A table of films with (001) faces that contain silicon with their work function, density of states near the Fermi level and surface energy

The table lists 11 films with (001) faces that contain silicon with their work function, density of states near the Fermi level and surface energy, calculated with r2SCAN in GPAW 26.7.0.

| crystal | crystal structure | film | work function (eV) | DOS within 0.2 eV of the Fermi level (states/eV per atom) | surface energy (J/m²) |
|---|---|---|---|---|---|
| TiNbSi4(001) | C2/m | 7.2 Å | 4.408 | 0.45 | 1.6 |
| TiIrSi2(001) | P2_1/m | 12.0 Å | 4.984 | 0.50 | 1.9 |
| CoPtSi2(001) | P2_1 | 14.1 Å | 5.028 | 0.30 | 0.9 |
| HfSi(001) | Pnma | 7.8 Å | 4.080 | 0.71 | 2.5 |
| ZrSi(001) | Pnma | 5.3 Å | 3.962 | 0.93 | 2.4 |
| HfTa2Si6(001) | C222 | 13.3 Å | 4.153 | 0.45 | 2.5 |
| TaW3Si8(001) | C2/m | 7.9 Å | 4.389 | 0.42 | 2.4 |
| NiSi(001) | Pnma | 11.0 Å | 4.504 | 0.36 | 2.1 |
| Ni2SiGe(001) | P2_1/m | 17.0 Å | 4.572 | 0.33 | 1.6 |
| PtSi(001) | Pnma | 5.9 Å | 4.790 | 0.49 | 1.6 |
| NbIrSi(001) | Pnma | 14.5 Å | 4.266 | 0.57 | 3.0 |

A higher surface energy tends to go with a smaller work function in this table. NbIrSi(001) and ZrSi(001) go against this tendency: NbIrSi(001) has the higher surface energy (3.0 J/m² against 2.4 J/m²), yet its work function, 4.266 eV, is larger than that of ZrSi(001), 3.962 eV. TiIrSi2(001) and TiNbSi4(001) also do not follow the rule. Judged by surface energy, TiIrSi2(001) ranks above TiNbSi4(001) (1.9 J/m² against 1.6 J/m²), whereas its work function is larger than that of TiNbSi4(001), at 4.984 eV compared with 4.408 eV. The work function ranges from 3.962 eV for ZrSi(001) to 5.028 eV for CoPtSi2(001).